## Films with (100) faces and their calculated density of states near the Fermi level and work function

For 6 films with (100) faces, we calculated the density of states near the Fermi level and work function with r2SCAN+SOC, using the unnamed code. The results are collected in the table below. The geometries were taken from a preceding relaxation with r2SCAN.

```
crystal        crystal structure    film  DOS within 0.2 eV of the Fermi level (states/eV per atom)  work function (eV)
BaPtSi3(100)                I4mm  11.0 Å                                                        0.4                 3.6
Hf2TiN3(100)              P2_1/m  16.2 Å                                                        0.4                 3.9
Ta6Nb(100)                  C2/m  15.4 Å                                                        1.2                 4.1
ThPt2B2C(100)             I4/mmm   5.7 Å                                                        0.5                 4.3
ThAu2Si2(100)             I4/mmm   8.6 Å                                                        0.5                 4.4
RuB2(100)                   Pmmn  18.5 Å                                                        0.2                 5.0
```

Of all entries, Ta6Nb(100) shows the highest density of states near the Fermi level and RuB2(100) the lowest, at 1.2 states/eV per atom and 0.2 states/eV per atom respectively. Sorting the crystals by work function does not bring any clear order into their densities of states near the Fermi level.